The table below lists the formation energy and density of 12 crystals of space group C2/m, all calculated with PET-OMAD-S+D3(BJ) in UPET 0.3.1.

| crystal | formation energy (eV/atom) | density (g/cm³) |
|---|---|---|
| ScGa2In3N6 | -0.393 | 7.7 |
| WMoSe4 | -0.637 | 8.8 |
| Sc3Al3In2N8 | -1.254 | 5.6 |
| Sr2MgB2S6 | -1.369 | 3.2 |
| YSc2InN4 | -1.565 | 6.1 |
| Sc3InN4 | -1.636 | 5.7 |
| Sc3GaN4 | -1.715 | 5.2 |
| Mg2ZnCl6 | -1.737 | 2.9 |
| Y2Sc3GaN6 | -1.752 | 5.5 |
| K2IBr | -1.866 | 3.3 |
| Sc3AlN4 | -1.979 | 4.4 |
| CaMg2Cl6 | -2.174 | 2.5 |

The highest density in this table is that of WMoSe4, 8.8 g/cm³, while the lowest is that of CaMg2Cl6, 2.5 g/cm³. As a rule, crystals with a higher formation energy also have a higher density, though there are exceptions.

Compared with Y2Sc3GaN6, Sr2MgB2S6 has the higher formation energy (-1.369 eV/atom against -1.752 eV/atom), yet its density of 3.2 g/cm³ is lower than the 5.5 g/cm³ of Y2Sc3GaN6. Compare Mg2ZnCl6 with Y2Sc3GaN6. Their formation energy is almost identical, at -1.737 eV/atom and -1.752 eV/atom, yet the density is 2.9 g/cm³ for Mg2ZnCl6 and 5.5 g/cm³ for Y2Sc3GaN6. Among the crystals in the table, 3 contain magnesium. Their mean density is 2.9 g/cm³, whereas the mean for the others is 5.8 g/cm³. Only one element differs along the series Sc3AlN4 4.4 g/cm³, Sc3GaN4 5.2 g/cm³, Sc3InN4 5.7 g/cm³, each time taking the next element down the same group, and each step brings a rise in the density.

These results do not show whether each crystal can be made in practice, and some of them are known only on paper.